### Calculated minimum direct gap and electron affinity for films that contain oxygen

For 6 films that contain oxygen, the minimum direct gap and electron affinity were calculated with MS2, using GPAW 26.7.0, and the results are collected in the following table. Structural relaxation was carried out beforehand, with r2SCAN.

```
crystal	crystal structure	film	minimum direct gap (eV)	electron affinity (eV)
SiO2(0001)	P3_221	9.1 Å	4.317	4.3
SiGeO4(100)	P2_1	4.3 Å	4.851	3.8
PbSO3(010)	P2_1/m	8.0 Å	2.771	3.4
HfO2(100)	P4_2/nmc	8.8 Å	3.526	1.7
Li2O(111)	antifluorite	7.9 Å	3.122	0.9
Rb2CO3(10-11)	P6_3/mcm	6.1 Å	2.609	0.6
```

Of the crystals listed, SiO2(0001) has the largest electron affinity, 4.3 eV, and Rb2CO3(10-11) the smallest, 0.6 eV. As the minimum direct gap increases, the electron affinity mostly increases too. An exception is SiGeO4(100). Its minimum direct gap of 4.851 eV exceeds the 4.317 eV of SiO2(0001), but its electron affinity, 3.8 eV, is smaller than that of SiO2(0001), 4.3 eV.